For 16 crystals that contain zirconium, I calculated minimum optical phonon frequency, volume per atom and density with SevenNet-0 in SevenNet, and the table collects them. Mean atomic masses are taken from the formulas rather than calculated.

| crystal | structure | min. optical phonon at Γ (cm⁻¹) | volume per atom (Å³) | mean atomic mass (u) | density (g/cm³) |
|---|---|---|---|---|---|
| Zr2Au | I4/mmm | 78.9 | 21.4 | 126 | 9.79 |
| Sr2ZrHfO6 | C2/m | 73.4 | 14.1 | 54 | 6.35 |
| Zr6TiTe2 | P-62m | 64.8 | 22.4 | 94 | 7.00 |
| ZrIrP2 | P4/nmm | 47.1 | 16.0 | 86 | 8.94 |
| BaZrO3 | I4/mcm | 11.8 | 15.4 | 55 | 5.96 |
| NaLaZr2O6 | Imm2 | -41.2 | 13.9 | 44 | 5.25 |
| Zr2GaTlO6 | Amm2 | -42.4 | 15.0 | 55 | 6.11 |
| Zr3TaGe2C2 | Cmm2 | -45.1 | 20.2 | 78 | 6.40 |
| Zr3NbGe2C2 | Cmm2 | -50.3 | 20.3 | 67 | 5.48 |
| ZrHfTiO6 | P3m1 | -67.2 | 10.6 | 46 | 7.21 |
| Sr2ZrSnS6 | P-3m1 | -122.2 | 25.4 | 58 | 3.77 |
| Sr3ZrSn2O9 | P-3m1 | -130.7 | 14.2 | 49 | 5.73 |
| CaZrNbPbO6 | F-43m | -163.8 | 14.1 | 53 | 6.19 |
| BaZr2GeO6 | Pmm2 | -172.8 | 15.1 | 49 | 5.38 |
| Sr3Zr2TiO9 | Cmmm | -221.1 | 14.0 | 42 | 5.03 |
| Sr2Zr2Te3O3 | Pmmm | -389.2 | 25.2 | 79 | 5.20 |

Crystals with a higher density mostly have a higher minimum optical phonon frequency as well, though not in every case. Against the tendency, CaZrNbPbO6 and NaLaZr2O6 stand the other way round in minimum optical phonon frequency: CaZrNbPbO6 has the higher density (6.19 g/cm³ vs. 5.25 g/cm³), but a minimum optical phonon frequency of -163.8 cm⁻¹, which is lower than -41.2 cm⁻¹.

If you see a negative value among the phonon frequencies, it stands for an imaginary frequency. So the structure in this form is not stable. Some of the crystals listed exist only on paper, and calculations of this kind do not settle whether all of them can be made.